This table covers work function and density of states near the Fermi level for 9 films that contain titanium. The numbers come from calculations. They were run in GPAW 26.7.0 with WC. A separate method was used for the structures. They were relaxed with r2SCAN first.

| crystal | crystal structure | film | work function (eV) | DOS within 0.2 eV of the Fermi level (states/eV per atom) |
|---|---|---|---|---|
| Ti2AlCu(110) | Pmmm | 4.6 Å | 4.58 | 1.35 |
| Ti2Cu(001) | I4/mmm | 21.2 Å | 4.02 | 1.19 |
| TiFe(110) | CsCl type | 8.2 Å | 4.58 | 0.99 |
| TiNbCu2(110) | P4mm | 8.8 Å | 4.39 | 0.94 |
| TiGa3(111) | Cu3Au type | 4.5 Å | 4.36 | 0.86 |
| TiSi(010) | Cmmm | 10.3 Å | 3.68 | 0.71 |
| TiCu2(001) | Cmcm | 10.9 Å | 4.53 | 0.70 |
| TiIrSi2(001) | P2_1/m | 12.0 Å | 4.92 | 0.56 |
| ZrTi2N3(10-10) | P-3m1 | 10.6 Å | 3.98 | 0.49 |

- Ti2AlCu(110) has the highest density of states near the Fermi level in the table, at 1.35 states/eV per atom. ZrTi2N3(10-10) has the lowest, at 0.49 states/eV per atom.
- Compare the work function with the density of states near the Fermi level. No clear pattern appears.
- Split the table into two groups. The 4 crystals that contain copper have a mean density of states near the Fermi level of 1.04 states/eV per atom. The rest average 0.72 states/eV per atom.
- Compare Ti2Cu(001) with ZrTi2N3(10-10). The work function is almost equal, 4.02 eV against 3.98 eV. The density of states near the Fermi level is not: 1.19 states/eV per atom against 0.49 states/eV per atom.